# Table of density and mean nearest-neighbour distance for crystals that contain mercury

For 12 crystals that contain mercury, density and mean nearest-neighbour distance were computed with PET-OMat-S, using UPET, and are collected below. Mean atomic mass comes from the chemical formula, not from the calculations.

| crystal | density (g/cm³) | mean atomic mass (u) | mean nearest-neighbour distance (Å) |
|---|---|---|---|
| Mg2HgTe3 (Imm2) | 4.958 | 105.3 | 2.830 |
| Zn2CdHgS4 (Cm) | 5.106 | 71.5 | 2.414 |
| MgHg2S3 (P3m1) | 5.636 | 86.9 | 2.532 |
| Zn4HgTe5 (I-4) | 5.920 | 110.0 | 2.699 |
| MgCdHg2Te3S (Amm2) | 5.938 | 119.1 | 2.706 |
| Cd3HgTe3Se (R3m) | 5.953 | 124.9 | 2.807 |
| HgPbS2 (P3m1) | 6.235 | 118.0 | 2.667 |
| CdHg3Te4 (P-43m) | 6.889 | 153.1 | 2.880 |
| ZnHg3Se4 (P-43m) | 7.066 | 122.9 | 2.584 |
| CdHg4Se5 (I-4m2) | 7.098 | 131.0 | 2.707 |
| Ni2HgSe3 (P-3m1) | 7.752 | 92.5 | 2.426 |
| NiHgPb4 (I422) | 11.444 | 181.3 | 3.029 |

Set side by side, mean nearest-neighbour distance and mean atomic mass mostly move in the same direction, a larger mean nearest-neighbour distance going with a higher mean atomic mass. Not every pair follows the tendency. The mean nearest-neighbour distance of Mg2HgTe3 is larger than that of ZnHg3Se4 (2.830 Å versus 2.584 Å), while its mean atomic mass of 105.3 u is lower than the 122.9 u of ZnHg3Se4. At the top of the range sits NiHgPb4, with a mean nearest-neighbour distance of 3.029 Å. Zn2CdHgS4 is at the bottom with 2.414 Å.